Below are 10 crystals that contain caesium. Their band gap and maximum atomic spin moment were computed at the r2SCAN level with GPAW. All crystal structures had been optimized with PBEsol before the calculations. Note on the mass column: it comes from the formula alone, not from the calculations.

<table>
<tr><th>crystal</th><th>mean atomic mass (u)</th><th>band gap (eV)</th><th>max. spin moment of an atom (μB)</th></tr>
<tr><td>CsCrBr3 (C2/m)</td><td>85</td><td>0.37</td><td>3.5</td></tr>
<tr><td>CsFe2As2 (I4/mmm)</td><td>79</td><td>0.00</td><td>1.5</td></tr>
<tr><td>CsMnCl3 (R3m)</td><td>59</td><td>2.90</td><td>4.4</td></tr>
<tr><td>CsCrCl3 (C2/m)</td><td>58</td><td>0.77</td><td>3.5</td></tr>
<tr><td>Cs2LiMoF6 (Fm-3m)</td><td>48</td><td>2.96</td><td>2.5</td></tr>
<tr><td>Cs2MnHF5 (I4mm)</td><td>46</td><td>3.74</td><td>2.9</td></tr>
<tr><td>Cs2MnH3F3 (Fmm2)</td><td>42</td><td>2.20</td><td>2.9</td></tr>
<tr><td>CsKMnF6 (F-43m)</td><td>38</td><td>3.68</td><td>2.8</td></tr>
<tr><td>Cs2MnH6 (Fm-3m)</td><td>36</td><td>3.48</td><td>3.1</td></tr>
<tr><td>CsNaMnF6 (F-43m)</td><td>36</td><td>3.65</td><td>2.8</td></tr>
</table>

Of all the crystals, Cs2MnHF5 has the largest band gap, with 3.74 eV. At the other end stands CsFe2As2, with 0.00 eV. The band gap and the mean atomic mass are roughly opposed here. A larger band gap generally comes with a lower mean atomic mass. Cs2MnHF5 and Cs2MnH6 run against this tendency. Although Cs2MnHF5 has the larger band gap (3.74 eV, compared with 3.48 eV for Cs2MnH6), its mean atomic mass of 46 u is higher than the 36 u of Cs2MnH6. The mean band gap depends on the group. It is 3.27 eV for the 6 crystals that contain manganese. It is 1.02 eV for those that do not.